Calculated elastic constant C12 and Young's modulus of crystals of the Cu3Au type

Here are 11 crystals of the Cu3Au type, each with its elastic constant C12 and Young's modulus as calculated using EAM in LAMMPS.

```
crystal	C12 (GPa)	Young's modulus (GPa)
MgAg3	78	58
ZrNi3	113	146
MgZr3	96	90
Al3Cu	84	106
FePd3	174	160
FeAg3	113	125
FeCu3	119	110
Fe3Au	118	111
FeAu3	162	129
Ni3Au	127	134
AuPd3	166	116
```

The elastic constant C12 and the Young's modulus move together for most of these crystals, a higher elastic constant C12 generally coming with a higher Young's modulus. One pair that breaks the pattern is AuPd3 and ZrNi3. Although AuPd3 has a higher elastic constant C12 (166 GPa, compared with 113 GPa for ZrNi3), its Young's modulus is lower (116 GPa, compared with 146 GPa). For elastic constant C12, FePd3 sits at the upper end of the table with 174 GPa and MgAg3 at the lower end with 78 GPa. Those 4 crystals that contain gold come out at 143 GPa for the mean elastic constant C12, and the remaining crystals at 111 GPa.